## Calculated density of states near the Fermi level and Fermi velocity across elemental crystals

Below are calculated density of states near the Fermi level and Fermi velocity for 8 elemental crystals. The calculations used WC and ran in Elk. The crystal structures were relaxed beforehand with a different method, PBEsol.

\begin{tabular}{lrr}
\hline
crystal & DOS within 0.2 eV of the Fermi level (states/eV per atom) & mean Fermi velocity (×10⁵ m/s) \\
\hline
In (P6/mmm) & 0.569 & 13.16 \\
La (fcc) & 1.774 & 4.68 \\
Ca (bcc) & 1.660 & 2.81 \\
Y (hcp) & 1.948 & 2.78 \\
Ir (fcc) & 0.910 & 7.93 \\
Pd (hcp) & 2.293 & 2.56 \\
Ag (hcp) & 0.280 & 13.38 \\
K (hcp) & 0.735 & 7.93 \\
\hline
\end{tabular}

The Fermi velocity ranges from 2.56 ×10⁵ m/s for Pd up to 13.38 ×10⁵ m/s for Ag. The Fermi velocity and the density of states near the Fermi level tend to move in opposite directions. Where the Fermi velocity is higher, the density of states near the Fermi level is usually lower. La and Ca go against the trend. The Fermi velocity is 4.68 ×10⁵ m/s for La and 2.81 ×10⁵ m/s for Ca. But the density of states near the Fermi level is 1.774 states/eV per atom for La and 1.660 states/eV per atom for Ca, so it is higher for La.